Computed elastic constant C33, Debye temperature, density and Young's modulus of crystals of space group R3

The elastic constant C33, Debye temperature, density and Young's modulus given here for 6 crystals of space group R3 came from PBEsol calculations run in VASP 6.6.1.

| crystal | C33 (GPa) | elastic Debye temperature (K) | density (g/cm³) | Young's modulus (GPa) |
|---|---|---|---|---|
| MgHf2ZnO6 | 228 | 419.1 | 7.9 | 167.9 |
| Ru4Si3Ge | 400 | 484.8 | 8.8 | 271.7 |
| Mg2HfSnO6 | 268 | 559.1 | 6.5 | 236.7 |
| Li7BiO6 | 152 | 535.4 | 4.3 | 128.2 |
| ZnIn2SnO6 | 207 | 417.9 | 7.0 | 154.3 |
| ZnGeSn2O6 | 202 | 412.9 | 6.5 | 140.9 |

Ru4Si3Ge came out with the highest density (8.8 g/cm³), while Li7BiO6 had the lowest (4.3 g/cm³). In most pairs of crystals, the one with the higher elastic constant C33 also had the higher density. Mg2HfSnO6 and ZnIn2SnO6 did not fit this. The elastic constant C33 of Mg2HfSnO6 was higher (268 GPa against 207 GPa), but its density, 6.5 g/cm³, was lower than the 7.0 g/cm³ of ZnIn2SnO6.